## Calculated electron affinity, ionisation energy and band gap of films with (11-20) faces that contain tellurium

For each of 9 films with (11-20) faces that contain tellurium, the electron affinity, ionisation energy and band gap were calculated with PBEsol using Quantum ESPRESSO and are given in the table below. Structures: relaxed in advance with PBE, not with the method used for these values.

```
crystal          crystal structure    film  electron affinity (eV)  ionisation energy (eV)  band gap (eV)
SrCaTeS(11-20)                 R3m  11.0 Å                    2.66                     4.2           1.59
SnPbTeSe(11-20)                R3m   4.5 Å                    3.65                     4.8           1.14
In2TeC(11-20)                  R3m   8.0 Å                    4.30                     4.9           0.62
GeTe(11-20)                    R3m   6.3 Å                    4.43                     5.0           0.58
MgHgTeSe(11-20)                R3m  13.5 Å                    4.36                     5.3           0.94
CdHgTeSe(11-20)                R3m   9.1 Å                    4.44                     5.3           0.91
Cd5Te4Se(11-20)                R3m   9.2 Å                    4.14                     5.4           1.27
ZnCdTe2(11-20)                P3m1   9.0 Å                    3.77                     5.4           1.67
BeTe(11-20)               wurtzite   4.0 Å                    3.11                     6.0           2.84
```

Crystals with a larger band gap mostly have a smaller electron affinity. One exception is MgHgTeSe(11-20) against In2TeC(11-20): MgHgTeSe(11-20) has the larger band gap (0.94 eV against 0.62 eV), yet its electron affinity is larger (4.36 eV against 4.30 eV). The band gap is largest for BeTe(11-20), at 2.84 eV, and smallest for GeTe(11-20), at 0.58 eV.